## Crystals of space group P3_221: minimum direct gaps

The 6 crystals of space group P3_221 in this table are compared by minimum direct gaps. The calculations used TASK and were run in GPAW. The crystal structures were relaxed beforehand with r2SCAN+D3(BJ). The mean atomic masses are determined by the formulas, not by the calculations.

| crystal | minimum direct gap (eV) | mean atomic mass (u) |
|---|---|---|
| S | 2.79 | 32.06 |
| HgSe | 1.51 | 139.78 |
| HgS | 2.27 | 116.33 |
| HgTe | 1.28 | 164.09 |
| Se | 1.86 | 78.97 |
| Te | 1.27 | 127.60 |

There is a general tendency for the minimum direct gap to be smaller where the mean atomic mass is higher. HgSe and Te run against this tendency. Although the mean atomic mass of HgSe is higher, 139.78 u as against 127.60 u, its minimum direct gap (1.51 eV) is larger than that of Te (1.27 eV).